**Defect formation energy, outward shift of the neighbours and maximum shift of a host atom of aluminium vacancies**

Values of defect formation energy, outward shift of the neighbours and maximum shift of a host atom are given for 8 aluminium vacancies. All were obtained from PBEsol calculations performed with VASP 6.6.1.

```
crystal     crystal structure                                                 defect  defect formation energy (eV)  mean outward shift of neighbours (Å)  max. shift of a host atom (Å)
YSc2Al2N5                 R3m             Al vacancy (site 1 of 2), cell of 39 atoms                         7.811                                  0.12                           0.13
LiAlBr4                  Cmmm                           Al vacancy, cell of 47 atoms                         6.534                                  0.03                           0.53
Al4InSb5                  R3m             Al vacancy (site 4 of 4), cell of 29 atoms                         1.827                                 -0.50                           2.03
Al4BiAs3                 P3m1             Al vacancy (site 3 of 4), cell of 31 atoms                         1.461                                 -0.46                           1.85
Ta2Al12WMo               Pmmm             Al vacancy (site 6 of 6), cell of 31 atoms                         1.278                                 -0.06                           0.15
MgAl3                    Cmmm  Al vacancy (next to 10 Al and 2 Mg), cell of 31 atoms                         0.894                                 -0.02                           0.12
Al                   P6_3/mmc             Al vacancy (site 1 of 2), cell of 35 atoms                         0.783                                 -0.04                           0.04
AlPt                CsCl type                           Al vacancy, cell of 31 atoms                        -0.486                                  0.09                           0.11
```

Crystals with a higher defect formation energy generally have a larger maximum shift of a host atom as well. Although the Al vacancy in YSc2Al2N5 has a higher defect formation energy than the Al vacancy in Al4BiAs3 (7.811 eV and 1.461 eV), its maximum shift of a host atom of 0.13 Å is smaller than the 1.85 Å of the Al vacancy in Al4BiAs3. The defect formation energy ranges from -0.486 eV for the Al vacancy in AlPt to 7.811 eV for the Al vacancy in YSc2Al2N5.